### Computed minimum direct gap, density and lattice parameter a for crystals with the wurtzite structure

We calculated the minimum direct gap, density and lattice parameter a of 9 crystals with the wurtzite structure with revTPSS, using VASP 6.6.1, and collect the results here. The mean atomic mass is included for reference and follows from the formula, not from any calculation.

| crystal | mean atomic mass (u) | minimum direct gap (eV) | density (g/cm³) | a (Å) |
|---|---|---|---|---|
| GaN | 42 | 1.721 | 6.0 | 3.1967 |
| ZnO | 41 | 0.685 | 5.6 | 3.2528 |
| GaSb | 96 | 0.151 | 5.5 | 4.3179 |
| GaAs | 72 | 0.664 | 5.3 | 3.9976 |
| SiSn | 73 | 0.188 | 4.5 | 4.2344 |
| BeSe | 44 | 4.246 | 4.2 | 3.6426 |
| AlSb | 74 | 1.129 | 4.2 | 4.3587 |
| AlAs | 51 | 1.969 | 3.7 | 4.0129 |
| AlN | 20 | 4.109 | 3.2 | 3.1170 |

In this table, AlSb has the largest lattice parameter a, at 4.3587 Å, and AlN the smallest, at 3.1170 Å. If you sort the crystals by lattice parameter a, the mean atomic mass mostly increases along with it, though a few crystals break the pattern. The trend does not hold for ZnO and GaN. With 3.2528 Å against 3.1967 Å, ZnO has the larger lattice parameter a, and still its mean atomic mass, at 41 u, is lower than that of GaN, at 42 u.